**Table of band gap and density for crystals that contain tellurium**

The table lists band gap and density for 8 crystals that contain tellurium, calculated with PBE+D3 in CP2K 2026.2.

```
crystal	band gap (eV)	density (g/cm³)
BiSb7Te12 (R3m)	0.000	6.5
Li2HgSiTe4 (I-42m)	0.832	5.2
RbNaTe (half-Heusler)	1.833	3.0
MgZn2Te3 (I-4m2)	1.473	4.9
Zn2HgTe2Se (I-4m2)	0.150	6.4
AgAuTe4 (P2/c)	0.000	8.1
Ag2TeSe (R-3m)	0.000	7.9
TeSe5 (C2)	0.427	5.3
```

Density and band gap tend to move in opposite directions in this table. The highest density in the table belongs to AgAuTe4 (8.1 g/cm³), the lowest to RbNaTe (3.0 g/cm³).